The table lists the density, volume per atom and minimum direct gap of 10 crystals that contain antimony, which we calculate with PBEsol in GPAW. The formula alone gives the mean atomic mass, so this column is not a calculated result.

| crystal | density (g/cm³) | volume per atom (Å³) | mean atomic mass (u) | minimum direct gap (eV) |
|---|---|---|---|---|
| Al2GaInSb4 (Pm) | 4.99 | 30.17 | 90.69 | 0.2 |
| AlIn2Sb2P (I-4m2) | 5.01 | 29.34 | 88.52 | 0.2 |
| NaSbS2 (C2/c) | 3.78 | 22.95 | 52.22 | 0.5 |
| Al3GaSb4 (Amm2) | 4.57 | 28.97 | 79.71 | 0.5 |
| CaBe2Sb2 (P-3m1) | 4.65 | 21.53 | 60.32 | 1.0 |
| Ta3SbO10 (P4mm) | 5.24 | 18.66 | 58.90 | 1.6 |
| KSbO3 (Fd-3m) | 4.82 | 14.40 | 41.77 | 1.8 |
| Na3SbS4 (I-43m) | 2.96 | 22.40 | 39.87 | 1.9 |
| Li3Sb (Fm-3m) | 3.43 | 17.23 | 35.65 | 2.4 |
| Na3SbO3 (I-43m) | 3.73 | 15.20 | 34.10 | 3.1 |

- The volume per atom is largest for Al2GaInSb4, at 30.17 Å³, and smallest for KSbO3, at 14.40 Å³.
- The volume per atom tends to fall as the minimum direct gap rises: where the minimum direct gap is larger, the volume per atom is mostly smaller.
- Na3SbS4 and Ta3SbO10 go against this tendency. The minimum direct gap of Na3SbS4 is larger (1.9 eV against 1.6 eV), yet its volume per atom is larger (22.40 Å³ against 18.66 Å³).